# Table of band gaps for crystals of space group C2/m

Here are calculated band gaps for 12 crystals of space group C2/m. The calculations were done with PBE+U in VASP. Before these calculations, the structures had been relaxed with PBE. I took the mean atomic mass straight from the formula, not from the calculations.

| crystal | band gap (eV) | mean atomic mass (u) |
|---|---|---|
| NaCrO2 | 3.161 | 26.7 |
| Mg2As2O7 | 2.995 | 28.2 |
| ZnSiO3 | 2.861 | 28.3 |
| Zn2As2O7 | 2.060 | 35.7 |
| ZnGeO3 | 1.431 | 37.2 |
| Cd2As2O7 | 1.541 | 44.2 |
| Nb2VWO8 | 0.000 | 45.7 |
| ZnSnO3 | 0.760 | 46.4 |
| Nb2WMoO8 | 0.000 | 49.5 |
| Cr2FeAuO4 | 0.000 | 52.6 |
| ZnWO3 | 0.158 | 59.4 |
| NaAuO2 | 1.150 | 63.0 |

I find a steady drop in band gap along ZnSiO3 2.861 eV, ZnGeO3 1.431 eV, ZnSnO3 0.760 eV, as one element moves down its group. On the whole, mean atomic mass falls as band gap rises in this table, with some exceptions. One case against the trend: for NaAuO2 the band gap is 1.150 eV and the mean atomic mass is 63.0 u, for Nb2VWO8 the band gap is 0.000 eV and the mean atomic mass is 45.7 u. The larger band gap here comes with the higher mean atomic mass. ZnWO3 and Nb2WMoO8 likewise do not fit. Of the two, ZnWO3 has the larger band gap, 0.158 eV as opposed to 0.000 eV, yet I get a mean atomic mass of 59.4 u for ZnWO3, which is higher than the 49.5 u of Nb2WMoO8. For the crystals that contain tungsten, 3 in all, the band gap averages 0.053 eV. For the remaining ones it averages 1.773 eV. I can't tell from these calculations whether all of the crystals can be made. Some of them have so far only been described on paper.